In the table below, 9 crystals of two elements are listed together with their band gaps, which were calculated with LAK using VASP 6.6.1. The structures used here were obtained beforehand by relaxation with HSE06. The mean atomic mass in the table is not a result of the calculations but follows from the formula.

| crystal | structure | mean atomic mass (u) | band gap (eV) |
|---|---|---|---|
| SiO2 | P6_3/mmc | 20.0 | 5.592 |
| Nb2O5 | C2/m | 38.0 | 2.921 |
| Li2O | antifluorite | 10.0 | 6.018 |
| Mg3N2 | P6_3/mmc | 20.2 | 2.218 |
| ZnS | zinc blende | 48.7 | 3.107 |
| ZnS | P3m1 | 48.7 | 3.111 |
| ZnO | wurtzite | 40.7 | 1.459 |
| WO3 | P6/mmm | 58.0 | 1.202 |
| In2O3 | R-3c | 55.5 | 2.133 |

The band gap ranges from 1.202 eV for WO3 to 6.018 eV for Li2O. As a rule, the crystals with the higher mean atomic mass are those with the smaller band gap. An exception is found in ZnS (P3m1) and Mg3N2: ZnS (P3m1) has the higher mean atomic mass of the two (48.7 u against 20.2 u), yet its band gap is larger than that of Mg3N2 (3.111 eV against 2.218 eV).